## Calculated volume per atom and maximum zone-centre phonon frequency without LO shift of crystals that contain gold

The following table gives the volume per atom and maximum zone-centre phonon frequency without LO shift for 9 crystals that contain gold. Every entry is the result of a SevenNet-l3i5 calculation performed with SevenNet.

```
crystal            volume per atom (Å³)  max. phonon at Γ, no LO shift (cm⁻¹)
Cu5AuSn2 (Pmm2)                   15.44                                 198.2
TiAu (P4/nmm)                     17.23                                 251.7
GaAuSeS (R3m)                     19.37                                 203.2
TiAu (CsCl type)                  17.62                                 123.2
AuPdSnSb (P3m1)                   22.41                                 149.7
LuAu (CsCl type)                  22.06                                  69.4
LiAu2 (CdI2 type)                 16.74                                 422.0
Au4Si3Ge3 (P-6m2)                 19.73                                 197.7
AlCdAuO4 (R3m)                    12.80                                 634.6
```

- The volume per atom ranges from 12.80 Å³ for AlCdAuO4 to 22.41 Å³ for AuPdSnSb.
- I find that maximum zone-centre phonon frequency without LO shift and volume per atom tend to move in opposite directions: where the maximum zone-centre phonon frequency without LO shift is higher, the volume per atom is usually smaller.
- I note an exception in TiAu (P4/nmm) and Cu5AuSn2. Although TiAu (P4/nmm) has a higher maximum zone-centre phonon frequency without LO shift (251.7 cm⁻¹) than Cu5AuSn2 (198.2 cm⁻¹), its volume per atom of 17.23 Å³ is larger than the 15.44 Å³ found for Cu5AuSn2.
- Likewise, Au4Si3Ge3 has a higher maximum zone-centre phonon frequency without LO shift than TiAu (CsCl type), at 197.7 cm⁻¹ against 123.2 cm⁻¹, while its volume per atom of 19.73 Å³ is nonetheless larger than the value of 17.62 Å³ for TiAu (CsCl type).
- The maximum zone-centre phonon frequency without LO shift hardly distinguishes Cu5AuSn2 from Au4Si3Ge3, being 198.2 cm⁻¹ and 197.7 cm⁻¹ respectively. Their volume per atom does: 15.44 Å³ for Cu5AuSn2, 19.73 Å³ for Au4Si3Ge3.